### Calculated degree of spin polarisation near the Fermi level and density of states near the Fermi level of crystals that contain molybdenum

The degree of spin polarisation near the Fermi level and density of states near the Fermi level given here for 9 crystals that contain molybdenum were calculated, with r2SCAN as the method and VASP as the code. All structures were first relaxed with PBE and then used as they were. The column with the mean atomic mass needs no calculation, since the formula fixes it.

```
crystal,structure,degree of spin polarisation (%),DOS within 0.2 eV of the Fermi level (states/eV per atom),mean atomic mass (u)
KMoAsCl2,P-6m2,8,0.18,56.17
CoIrMo6,Pm-3,14,0.97,103.36
FeMoB2,I4_1md,16,0.38,43.35
TaV2MoSe6,R3,17,0.71,85.26
FeMoPbP,Pm,18,0.67,97.49
TiCrMoN3,P3m1,24,0.42,39.64
WMoO5,Amm2,24,0.21,51.40
TiCo2Mo,Heusler,52,0.59,65.42
MoSnO4,Cmmm,100,0.25,46.44
```

As a rule, the mean atomic mass tends to be higher where the density of states near the Fermi level is higher. Against the tendency, the mean atomic mass of TiCrMoN3 is lower than that of KMoAsCl2 (39.64 u against 56.17 u), even though TiCrMoN3 has the higher density of states near the Fermi level (0.42 states/eV per atom against 0.18 states/eV per atom).

Whether all of these crystals can be made is not something these calculations answer. Some of them exist only on paper.